# Calculated band gaps for crystals of the NiAs type

Here you find calculated band gaps for 6 crystals of the NiAs type. The method is HSE06, and the program is VASP 6.6.1. No calculation is needed for the mean atomic mass. The formula gives it.

```
crystal  mean atomic mass (u)  band gap (eV)
CaSe                     59.5            3.2
SrO                      51.8            4.5
CdTe                    120.0            0.0
PbS                     119.6            0.3
NaH                      12.0            4.5
BaS                      84.7            3.3
```

As a rule, a larger band gap comes with a lower mean atomic mass. There may be exceptions. Take BaS and CaSe. The band gap of BaS is larger (3.3 eV vs. 3.2 eV), but its mean atomic mass is higher (84.7 u vs. 59.5 u). This goes against the trend.